# Sheets that contain selenium: mean nearest-neighbour distance and band gap

For 6 sheets that contain selenium we calculated mean nearest-neighbour distance and band gap with PBE, using VASP, and collected the results in the table.

```
crystal      mean nearest-neighbour distance (Å)  band gap (eV)
Zr2Ti2Te7Se                                 2.74           0.00
TiWTeSe3                                    2.59           0.00
NbWSe4                                      2.58           0.00
NbMo2Se3S3                                  2.46           0.00
TiMo2Se2S4                                  2.43           0.00
ReMoSeS3                                    2.42           0.00
```

The mean nearest-neighbour distance ranges from 2.42 Å for ReMoSeS3 up to 2.74 Å for Zr2Ti2Te7Se. The band gaps do not follow the mean nearest-neighbour distances in any recognisable pattern.